For 12 crystals of space group Fm-3m we calculated the volume per atom, maximum atomic spin moment, band gap on the k-point mesh and formation energy with PBE+U in VASP 6.6.1, and the table collects the results. Gaps under 0.1 eV are given as zero. Whether all of these crystals can be made is not something these calculations show. Some exist only on paper.

| crystal | volume per atom (Å³) | max. spin moment of an atom (μB) | gap on the k-point mesh (eV) | formation energy (eV/atom) |
|---|---|---|---|---|
| Cs2GdAgCl6 | 32.43 | 6.8 | 3.6 | -2.24 |
| KGd3F10 | 15.04 | 6.8 | 6.7 | -4.24 |
| Eu6Mg23C | 26.54 | 6.8 | 0.0 | -0.03 |
| EuZr3O4F6 | 11.96 | 6.7 | 2.1 | -4.04 |
| BaEu2MoO6 | 17.04 | 6.7 | 2.0 | -2.58 |
| Eu6Ga16Os7 | 18.56 | 6.7 | 0.0 | -0.20 |
| Rb2TlFeF6 | 19.67 | 4.4 | 3.0 | -2.73 |
| Tl3FeF6 | 19.53 | 4.4 | 2.9 | -2.30 |
| Mn6BiO8 | 15.96 | 4.4 | 0.0 | -1.71 |
| MnCd2WO6 | 12.79 | 4.4 | 0.0 | -1.64 |
| Rb2CrAgF6 | 17.02 | 2.9 | 2.9 | -2.75 |
| Rb2KCrF6 | 18.25 | 2.9 | 4.3 | -3.12 |

The formation energy spans from -4.24 eV/atom for KGd3F10 up to -0.03 eV/atom for Eu6Mg23C. If you sort by formation energy, the band gap on the k-point mesh tends to drop as you go along. It is a tendency, not a strict rule. One pair that breaks the pattern is Cs2GdAgCl6 and EuZr3O4F6. The formation energy of Cs2GdAgCl6 is -2.24 eV/atom and that of EuZr3O4F6 is -4.04 eV/atom, yet the band gap on the k-point mesh of Cs2GdAgCl6, 3.6 eV, is larger than the 2.1 eV of EuZr3O4F6.